## Calculated values of density and mean nearest-neighbour distance for crystals of space group R-3c

The density and mean nearest-neighbour distance shown in the table for 20 crystals of space group R-3c are not measured but computed, using r2SCAN as implemented in VASP 6.6.1. The mean atomic mass requires no calculation of the crystal at all, since it follows from the formula.

| crystal | density (g/cm³) | mean atomic mass (u) | mean nearest-neighbour distance (Å) |
|---|---|---|---|
| TlPbBr3 | 5.70 | 130.3 | 3.0561 |
| Cs6Br4O | 3.92 | 103.0 | 3.1742 |
| Lu2S3 | 6.23 | 89.2 | 2.6508 |
| LaCrSe3 | 6.05 | 85.6 | 2.6204 |
| Cu5W | 11.23 | 83.6 | 2.5602 |
| TaCu5 | 10.89 | 83.1 | 2.5528 |
| NiBr3 | 5.29 | 74.6 | 2.4474 |
| Fe2Se3 | 7.15 | 69.7 | 2.3729 |
| SrHfO3 | 7.67 | 62.8 | 2.1659 |
| AgSbO3 | 7.74 | 55.5 | 2.0649 |
| LaGaO3 | 7.20 | 51.3 | 2.0676 |
| CdSeO3 | 5.48 | 47.9 | 1.9125 |
| CdGeO3 | 7.43 | 46.6 | 1.9747 |
| Na2Sb4O11 | 5.88 | 41.7 | 2.0342 |
| ScInO3 | 5.56 | 41.6 | 2.0566 |
| AlInO3 | 6.35 | 38.0 | 1.9410 |
| CoF3 | 4.16 | 29.0 | 1.9055 |
| CrF3 | 3.93 | 27.2 | 1.9134 |
| NiCO3 | 4.42 | 23.7 | 1.4444 |
| AlH3 | 1.50 | 7.5 | 1.7060 |

Crystals with a larger mean nearest-neighbour distance tend to have a higher mean atomic mass as well, although this is a tendency rather than a strict rule. ScInO3 and CdSeO3 run against this tendency. ScInO3 has the larger mean nearest-neighbour distance (2.0566 Å against 1.9125 Å), while its mean atomic mass of 41.6 u is lower than the 47.9 u of CdSeO3. Of all the crystals in the table, Cs6Br4O has the largest mean nearest-neighbour distance, at 3.1742 Å, whereas NiCO3 has the smallest mean nearest-neighbour distance, at 1.4444 Å.